# Computed longitudinal speed of sound, minimum optical phonon frequency, elastic constant C12 and elastic constant C13, crystals of space group P3m1 that contain carbon

Calculated longitudinal speed of sound, minimum optical phonon frequency, elastic constant C12 and elastic constant C13 for 15 crystals of space group P3m1 that contain carbon are tabulated here. Method: r2SCAN, program: unnamed code.

| crystal | longitudinal speed of sound (km/s) | min. optical phonon at Γ (cm⁻¹) | C12 (GPa) | C13 (GPa) |
|---|---|---|---|---|
| V2WCN2 | 8.55 | 184 | 207.39 | 137.74 |
| Nb2WCN2 | 7.92 | 153 | 231.03 | 147.84 |
| TiAl2Mo3C2 | 7.46 | 85 | 86.73 | 130.82 |
| NbVC | 7.23 | 181 | 147.26 | 123.17 |
| Hf2TiC2N | 6.96 | 113 | 126.22 | 121.79 |
| Ta2WCN2 | 6.86 | 129 | 228.80 | 156.00 |
| HfNbCN | 6.80 | 162 | 172.83 | 127.02 |
| Hf2NbC2N | 6.77 | 102 | 138.85 | 153.60 |
| Hf2TaC2N | 6.25 | 87 | 148.33 | 162.13 |
| TaVC | 6.19 | 173 | 154.59 | 129.70 |
| TiTa3Al2C2 | 6.14 | 70 | 118.53 | 112.67 |
| ZrAl2W3C2 | 5.81 | 64 | 100.45 | 149.60 |
| TaWC | 5.77 | 138 | 147.55 | 194.48 |
| HfTa3Al2C2 | 5.71 | 63 | 110.92 | 116.71 |
| Hf3Al2WC2 | 5.51 | 58 | 77.02 | 91.89 |

Of all entries, V2WCN2 has the highest minimum optical phonon frequency at 184 cm⁻¹, while Hf3Al2WC2 has the lowest at 58 cm⁻¹. Crystals with a higher minimum optical phonon frequency mostly have a higher elastic constant C12. Not every pair follows this. For NbVC the minimum optical phonon frequency is 181 cm⁻¹, for Ta2WCN2 it is 129 cm⁻¹, yet the elastic constant C12 of NbVC, at 147.26 GPa, is lower than the 228.80 GPa of Ta2WCN2. Whether every crystal here can actually be made is not settled by calculations of this kind. Some are known only on paper.